We collect here the band gap and electronic permittivity of 6 crystals that contain zinc. LDA calculations in Quantum ESPRESSO 7.5 provide every value. The crystal structures rest on a relaxation with PBEsol, carried out before the present calculations.

| crystal | band gap (eV) | electronic relative permittivity |
|---|---|---|
| ZnBe2N2 (P-3m1) | 3.34 | 6.00 |
| MgZnO2 (P4/mmm) | 1.60 | 4.30 |
| ZnS (wurtzite) | 2.02 | 6.12 |
| MgZnO2 (R3m) | 1.65 | 3.86 |
| ZnO (rock salt) | 0.91 | 5.40 |
| Mg3ZnO4 (P4/mmm) | 2.62 | 3.71 |

Knowing the electronic permittivity of a crystal here tells little about its band gap. Mg3ZnO4 has the lowest electronic permittivity of the set and ZnS the highest, with 3.71 and 6.12. Averaged over the 3 crystals that contain magnesium, the electronic permittivity comes to 3.96, compared with 5.84 for the rest.